Comparison of longitudinal speed of sound, transverse speed of sound and Young's modulus across crystals that contain hafnium

The table lists the longitudinal speed of sound, transverse speed of sound and Young's modulus of 19 crystals that contain hafnium, calculated with MACE-MPA-0 in MACE.

```
crystal      structure  longitudinal speed of sound (km/s)  transverse speed of sound (km/s)  Young's modulus (GPa)
Hf2Ti3C2N3        Imm2                                7.66                             4.525                  441.9
HfTaNb2C4       P4/mmm                                7.53                             4.399                  509.2
Zr2HfSiO8         Cmm2                                7.48                             4.097                  263.7
HfTa2Mo2C5        C2/m                                7.04                             4.003                  475.8
MgSc2HfO6           R3                                6.89                             3.795                  200.8
HfCrC2            R-3m                                6.81                             3.929                  401.1
Zr3HfO8             P2                                6.25                             3.260                  174.3
HfTa2NbV2C4         Pc                                6.15                             3.246                  291.3
HfTaSi4           C2/m                                6.00                             3.533                  262.2
Sr3HfTa2O9        Cmmm                                5.89                             3.100                  193.1
HfTiSi2Ge2          C2                                5.88                             3.433                  216.2
LaHf2AgO6       P4/mmm                                5.80                             3.008                  199.6
HfO2              Pbca                                5.57                             2.870                  190.7
HfTaGe2O8         C222                                5.50                             2.805                  144.1
HfNiSi2         P4/mmm                                5.38                             2.563                  153.8
HfTaNi6          P-6m2                                5.24                             2.741                  230.8
HfNbPb2O6        Fm-3m                                5.05                             2.414                  144.8
ZrHf2Sn3N8          P1                                3.86                             1.763                   59.5
Ba2HfTe4        I4/mmm                                3.26                             1.722                   45.9
```

Where the longitudinal speed of sound is higher, the transverse speed of sound is mostly higher too. Zr3HfO8 and HfTaSi4 depart from this. Zr3HfO8 has the higher longitudinal speed of sound (6.25 km/s against 6.00 km/s), yet its transverse speed of sound is lower (3.260 km/s against 3.533 km/s). The same holds for HfTa2NbV2C4 relative to HfTiSi2Ge2. At 6.15 km/s, its longitudinal speed of sound is higher than the 5.88 km/s of HfTiSi2Ge2, yet its transverse speed of sound, 3.246 km/s, is lower than the 3.433 km/s of HfTiSi2Ge2. The highest transverse speed of sound in the table belongs to Hf2Ti3C2N3 (4.525 km/s), the lowest to Ba2HfTe4 (1.722 km/s). Averaged over the 5 crystals that contain carbon, the transverse speed of sound is 4.020 km/s. The remaining crystals average 2.936 km/s. Calculations of this kind do not show whether all of these crystals can be made. Some exist only on paper.